Calculated maximum shift of a host atom, outward shift of the neighbours and defect formation energy of point defects in crystals that contain arsenic

The following values of the maximum shift of a host atom, outward shift of the neighbours and defect formation energy refer to 7 point defects in crystals that contain arsenic and were obtained from r2SCAN calculations performed with VASP 6.6.1.

| crystal | crystal structure | defect | max. shift of a host atom (Å) | mean outward shift of neighbours (Å) | defect formation energy (eV) |
|---|---|---|---|---|---|
| Al4SbAsP2 | R3m | P-on-Al antisite (next to 1 As and 3 Sb), cell of 32 atoms | 0.17 | 0.084 | 1.904 |
| GaB2As3 | Imm2 | As vacancy (3-fold site), cell of 29 atoms | 2.53 | 0.031 | 2.635 |
| AlGa5As6 | P3m1 | Al-on-As antisite (site 2 of 6), cell of 36 atoms | 0.05 | 0.021 | 2.778 |
| Ga3In3As5P | Pmm2 | As vacancy (site 2 of 3), cell of 23 atoms | 0.55 | −0.109 | 2.954 |
| Al4SbAs2P | I-4 | As vacancy (site 1 of 2), cell of 31 atoms | 0.77 | −0.121 | 4.316 |
| In4As3P | R3m | As vacancy (site 3 of 3), cell of 31 atoms | 0.31 | −0.171 | 2.808 |
| In6AsP5 | C222 | P vacancy (site 2 of 3), cell of 23 atoms | 0.39 | −0.217 | 2.830 |

The outward shift of the neighbours and the defect formation energy tend to move in opposite directions: where the outward shift of the neighbours is larger, the defect formation energy is mostly lower. The As vacancy in Ga3In3As5P and the As vacancy in In4As3P illustrate that the relation is not strict: the As vacancy in Ga3In3As5P has the larger outward shift of the neighbours of the two (−0.109 Å against −0.171 Å), yet the higher defect formation energy (2.954 eV against 2.808 eV). Among the crystals listed, the P-on-Al antisite in Al4SbAsP2 has the largest outward shift of the neighbours, at 0.084 Å, and the P vacancy in In6AsP5 the smallest, at −0.217 Å.

Only neutral defects are treated, and the energies assume that atoms are exchanged with the pure elements.